For 6 crystals with the wurtzite structure, the minimum direct gap and lattice parameter c given below were obtained from PBE0 calculations performed in VASP. The column for mean atomic mass is derived from the formula and does not depend on the calculations.

| crystal | mean atomic mass (u) | minimum direct gap (eV) | c (Å) |
|---|---|---|---|
| InN | 64.41 | 1.37 | 5.705 |
| InAs | 94.87 | 1.10 | 7.048 |
| HgS | 116.33 | 1.07 | 6.836 |
| CdS | 72.23 | 2.84 | 6.777 |
| MgS | 28.18 | 5.22 | 6.444 |
| ZnS | 48.72 | 4.04 | 6.273 |

- Crystals with a larger lattice parameter c tend to have a higher mean atomic mass.
- Comparing MgS with InN gives a counterexample. The lattice parameter c of MgS (6.444 Å) exceeds that of InN (5.705 Å), while the mean atomic mass of MgS (28.18 u) is lower than that of InN (64.41 u).
- The smallest lattice parameter c in the table is that of InN (5.705 Å), and the largest lattice parameter c is that of InAs (7.048 Å).